This memo reports distance to the site's neighbours and maximum gap near the Fermi level for 9 zinc-doped crystals. All values come from PBEsol calculations in VASP 6.6.1.

| crystal | crystal structure | defect | mean distance to neighbours (Å) | max. gap near the Fermi level (eV) |
|---|---|---|---|---|
| ScAlInN3 | P3m1 | Zn-doped, −1.5% biaxial strain in the (0001) plane, cell of 24 atoms | 2.260 | 1.6 |
| Al2GaInN4 | P3m1 | Zn-doped, cell of 32 atoms | 2.021 | 1.4 |
| AlGa5P6 | P3m1 | Zn-doped, cell of 36 atoms | 2.343 | 1.2 |
| Al2AsP | R3m | Zn-doped, −1.2% biaxial strain in the (0001) plane, cell of 28 atoms | 2.381 | 1.2 |
| AlCuO2 | R-3m | Zn-doped, cell of 28 atoms | 1.985 | 1.1 |
| Al5InSb6 | Pm | Zn-doped, cell of 24 atoms | 2.626 | 0.9 |
| Bi2S2O | – | Zn-doped, sheet, cell of 20 atoms | 2.075 | 0.9 |
| Cd3HgS4 | P-43m | Zn-doped, cell of 32 atoms | 2.346 | 0.7 |
| CuRhO2 | R-3m | Zn-doped, cell of 28 atoms | 1.922 | 0.6 |

In this set the distance to the site's neighbours does not follow the maximum gap near the Fermi level in any clear way. Averaged over the 6 crystals that contain aluminium, the maximum gap near the Fermi level is 1.2 eV. The other crystals average 0.7 eV.